# Maximum atomic spin moment and gap between filled and empty levels for a set of phosphorus-doped crystals

Using GPAW 26.7.0 with HSE06@PBE, we obtained the maximum atomic spin moment and gap between filled and empty levels of 11 phosphorus-doped crystals, listed below. Before the calculations, the structures were relaxed using r2SCAN.

| crystal | crystal structure | defect | max. spin moment of an atom (μB) | gap between filled and empty levels (eV) |
|---|---|---|---|---|
| Mg4Te3Se | P-4m2 | P-doped, cell of 32 atoms | 0.20 | 1.010 |
| In2SeS | – | P-doped, sheet, cell of 36 atoms | 0.20 | 0.909 |
| KAuS | Cmcm | P-doped, cell of 24 atoms | 0.22 | 1.158 |
| Sn2SeS3 | Imm2 | P-doped, cell of 24 atoms | 0.24 | 0.721 |
| SnS2 | Fd-3m | P-doped, cell of 24 atoms | 0.24 | 0.771 |
| ZnSiO3 | Imm2 | P-doped, cell of 50 atoms | 0.25 | 1.636 |
| Na2MgSe2 | Ibam | P-doped, cell of 30 atoms | 0.25 | 1.164 |
| Rb3NbO8 | I-42m | P-doped, cell of 24 atoms | 0.26 | 2.269 |
| In2CdSe4 | P-42m | P-doped, cell of 28 atoms | 0.28 | 1.366 |
| Ga3InO6 | Cm | P-doped, cell of 30 atoms | 0.29 | 1.849 |
| SiO2 | P4_2/mnm | P-doped, cell of 24 atoms | 0.35 | 2.238 |

As a general tendency, the gap between filled and empty levels is larger in crystals whose maximum atomic spin moment is larger. An exception appears for P-doped Sn2SeS3 and P-doped Mg4Te3Se, where P-doped Sn2SeS3 has the larger maximum atomic spin moment (0.24 μB against 0.20 μB) but a smaller gap between filled and empty levels (0.721 eV against 1.010 eV).